Data on crystals of space group P-3m1: mean nearest-neighbour distance and density

The values in this table are calculated mean nearest-neighbour distance and density for 12 crystals of space group P-3m1, obtained with MACE-MPA-0 as implemented in MACE. No calculation is needed for the mean atomic mass, which follows from the formula.

| crystal | mean nearest-neighbour distance (Å) | mean atomic mass (u) | density (g/cm³) |
|---|---|---|---|
| ScAl2GaO6 | 1.921 | 26 | 4.284 |
| Cr2CN | 1.913 | 33 | 5.716 |
| CrMo2N3 | 2.116 | 48 | 8.322 |
| HfTiO4 | 1.874 | 48 | 2.898 |
| Co2NiCu3 | 2.505 | 61 | 8.923 |
| Cs2GaAgCl6 | 2.698 | 66 | 3.389 |
| TaCrAlC | 2.230 | 68 | 8.674 |
| ZrTaAlC | 2.391 | 78 | 8.252 |
| LaBiO3 | 2.410 | 79 | 8.140 |
| In3Ni2 | 2.649 | 92 | 8.396 |
| W2Mo | 2.742 | 155 | 16.113 |
| PtIr | 2.715 | 194 | 21.282 |

Across the table, the mean atomic mass tends to be higher in crystals whose mean nearest-neighbour distance is larger. Cs2GaAgCl6 and LaBiO3 go against this tendency. The mean nearest-neighbour distance of Cs2GaAgCl6 is larger (2.698 Å against 2.410 Å), yet its mean atomic mass is lower: 66 u against 79 u.

The same holds for ScAl2GaO6 and HfTiO4: although the mean nearest-neighbour distance of ScAl2GaO6 is larger, at 1.921 Å against 1.874 Å for HfTiO4, the mean atomic mass of ScAl2GaO6 is lower, at 26 u against 48 u. Cs2GaAgCl6 and PtIr have nearly the same mean nearest-neighbour distance, 2.698 Å and 2.715 Å, but clearly different mean atomic masses, 66 u and 194 u. W2Mo has the largest mean nearest-neighbour distance, 2.742 Å, while HfTiO4 has the smallest, 1.874 Å.